What the table holds is the effective hole mass and formation energy of 8 crystals that contain silver, and every value comes from an r2SCAN calculation run in the unnamed plane-wave code.

\begin{tabular}{lrrr}
\hline
crystal & structure & hole mass (mₑ) & formation energy (eV/atom) \\
\hline
Zn2AlAgS4 & I-42m & 0.71 & -0.95 \\
Ca2AlAgTe4 & I-42m & 2.18 & -1.00 \\
BaSrAgSbO6 & I-4 & 1.86 & -1.90 \\
Ag3P & ReO3 type & 0.65 & 0.22 \\
TlAgTe & Cmcm & 0.40 & -0.25 \\
TaNbAg2O6 & R3 & 1.83 & -2.15 \\
In2Ag2TeSe3 & C2 & 0.16 & -0.49 \\
Li4Cu3AgS4 & I-42m & 0.40 & -0.82 \\
\hline
\end{tabular}

Nothing in the table has an effective hole mass above that of Ca2AlAgTe4, 2.18 mₑ, or below that of In2Ag2TeSe3, 0.16 mₑ. As a rough rule in this table, a larger effective hole mass goes along with a lower formation energy, with some exceptions. Not every pair fits. With 2.18 mₑ, Ca2AlAgTe4 has a larger effective hole mass than TaNbAg2O6 (1.83 mₑ), and still its formation energy of -1.00 eV/atom is higher than that of TaNbAg2O6, -2.15 eV/atom. A further pair goes against the trend. Comparing Ag3P with In2Ag2TeSe3, the effective hole mass is 0.65 mₑ against 0.16 mₑ, so Ag3P has the larger effective hole mass, while its formation energy comes out higher: 0.22 eV/atom against -0.49 eV/atom.